The following table gives maximum atomic spin moment and distance to the site's neighbours for 18 point defects in crystals that contain oxygen. Each value is a calculated one. The method is PBEsol, and the program is Quantum ESPRESSO 7.5.

```
crystal,crystal structure,defect,max. spin moment of an atom (μB),mean distance to neighbours (Å)
Na3ClO,Pm-3m,"Se-doped, cell of 40 atoms",0.208,3.111
BaTiO3,R3m,4.76% N,0.525,1.978
CoH4Cl2O2,C2/m,"Ni-doped, cell of 36 atoms",2.411,1.990
Ba2LaRuO6,R-3,25% Ir,1.465,1.958
PbO,–,"25% Al, sheet",0.057,2.149
Sr2In2O5,Ima2,5% P,0.321,2.488
LaAlO3,I4/mcm,"Hg-doped, cell of 40 atoms",0.239,2.162
Ta2O5,Pmmn,10% N,0.665,1.968
SrTiO3,cubic perovskite,"Mn-doped, cell of 40 atoms",2.325,1.903
Zn2CdO3,R3,"P-doped, cell of 24 atoms",0.254,2.318
MgZn2CdO4,Pm,"P-doped, cell of 32 atoms",0.227,2.422
BaCaTi2O6,Amm2,"N-doped, cell of 30 atoms",0.465,1.914
CrO2,P4_2/mnm,"Al-doped, cell of 24 atoms",1.656,1.893
ScAlIn2O6,R3,25% Ge,0.161,2.153
WO3,P4/ncc,8.33% N,0.399,1.807
MnSO4,Cmcm,4.17% N,3.977,1.553
ScGa2InO6,R3,"Pb-doped, cell of 40 atoms",0.130,2.328
Ti2N2O,Cc,25% C,0.319,2.134
```

The distance to the site's neighbours and the maximum atomic spin moment tend to move in opposite directions. A larger distance to the site's neighbours usually goes with a smaller maximum atomic spin moment. Ni-doped CoH4Cl2O2 and WO3 with 8.33% N break the pattern. The distance to the site's neighbours is 1.990 Å for Ni-doped CoH4Cl2O2 and 1.807 Å for WO3 with 8.33% N. The maximum atomic spin moment is 2.411 μB for Ni-doped CoH4Cl2O2 and 0.399 μB for WO3 with 8.33% N, so that of Ni-doped CoH4Cl2O2 is larger. Ni-doped CoH4Cl2O2 and Ta2O5 with 10% N match closely in distance to the site's neighbours (1.990 Å, 1.968 Å). Yet the maximum atomic spin moment of Ni-doped CoH4Cl2O2 is 2.411 μB, while that of Ta2O5 with 10% N is 0.665 μB.